# Calculated work function and density of states near the Fermi level for films that contain niobium

Listed below are 11 films that contain niobium together with their work function and density of states near the Fermi level, as obtained from calculations with PBEsol in CP2K. All calculations used structures that had previously been relaxed with PBE.

| crystal | crystal structure | film | work function (eV) | DOS within 0.2 eV of the Fermi level (states/eV per atom) |
|---|---|---|---|---|
| Nb2TeC(100) | Imm2 | 8.0 Å | 4.37 | 0.6 |
| TiNbO4(100) | I-4m2 | 3.9 Å | 4.22 | 0.4 |
| TiNbInC(11-20) | P-6m2 | 7.9 Å | 3.67 | 0.6 |
| Nb2C(11-20) | CdI2 type | 4.7 Å | 3.57 | 0.8 |
| HfNb2VC4(11-20) | R3m | 4.7 Å | 4.05 | 0.6 |
| TaNbRu2(110) | P4/mmm | 4.3 Å | 4.62 | 1.0 |
| TaNbW3(110) | I4mm | 6.8 Å | 4.82 | 1.1 |
| Nb4N5(001) | I4/m | 8.6 Å | 3.47 | 0.4 |
| NbCo3(0001) | P6_3/mmc | 8.3 Å | 5.04 | 1.8 |
| Ti2NbN3(100) | C2/m | 19.4 Å | 3.16 | 0.4 |
| NbN(10-10) | NiAs type | 7.7 Å | 3.72 | 0.5 |

Ordering the crystals by work function shows that the density of states near the Fermi level mostly follows. Those with a larger work function usually have a higher density of states near the Fermi level. Against this tendency, TiNbO4(100) has a larger work function than Nb2C(11-20) (4.22 eV and 3.57 eV) but a lower density of states near the Fermi level (0.4 states/eV per atom and 0.8 states/eV per atom). For the rest of the table the mean density of states near the Fermi level is 0.9 states/eV per atom, whereas for the 3 crystals that contain nitrogen it is 0.4 states/eV per atom.